Calculated volume per atom, density and band gap for crystals that contain hydrogen

None of the numbers in this table were measured. They are the volume per atom, density and band gap of 13 crystals that contain hydrogen, computed with r2SCAN in GPAW. The mean atomic mass was not computed in the calculations but derived from the formula.

```
crystal                    volume per atom (Å³)  mean atomic mass (u)  density (g/cm³)  band gap (eV)
HfH2 (I4/mmm)                              8.66                 60.17            11.53            0.0
CdHF (half-Heusler)                       12.37                 44.14             5.92            2.7
V2H (C222)                                 9.80                 34.30             5.81            0.0
CsCdH3 (cubic perovskite)                 15.85                 49.67             5.20            0.0
Cu2H3BrO3 (R-3m)                          11.11                 28.67             4.29            0.0
InH2F (P4/mmm)                            15.06                 33.96             3.74            0.0
CsKSnH6O6 (R3)                            11.75                 26.18             3.70            4.3
Rb3NaH4 (Fmm2)                            24.00                 35.43             2.45            3.1
Li2NiH4 (I4/mmm)                           8.39                 10.94             2.17            0.8
K2NaAlH6 (Fm-3m)                          12.89                 13.42             1.73            3.1
CaH2 (rutile)                             15.65                 14.03             1.49            3.3
NaLiH2 (P4/mmm)                           11.22                  7.99             1.18            4.3
BeH2 (rutile)                              5.66                  3.68             1.08            3.9
```

- As a rule of thumb, the density follows the mean atomic mass here. A crystal whose mean atomic mass is higher mostly has a density that is higher.
- The tendency does not hold everywhere. Compared with Cu2H3BrO3, Rb3NaH4 has a higher mean atomic mass (35.43 u against 28.67 u) but a lower density (2.45 g/cm³ against 4.29 g/cm³).
- Of the two, Rb3NaH4 is the less dense even though its atoms are heavier. The explanation lies entirely in the space they occupy: 24.00 Å³ per atom in Rb3NaH4, against 11.11 Å³ in Cu2H3BrO3.
- A further exception appears with CaH2 and Li2NiH4. The mean atomic mass of CaH2 is higher, at 14.03 u compared with 10.94 u for Li2NiH4, but its density, 1.49 g/cm³, is lower than that of Li2NiH4, which is 2.17 g/cm³.
- Why is CaH2 less dense than Li2NiH4 despite its heavier atoms? The difference in volume per atom, 15.65 Å³ against 8.39 Å³, accounts for it fully.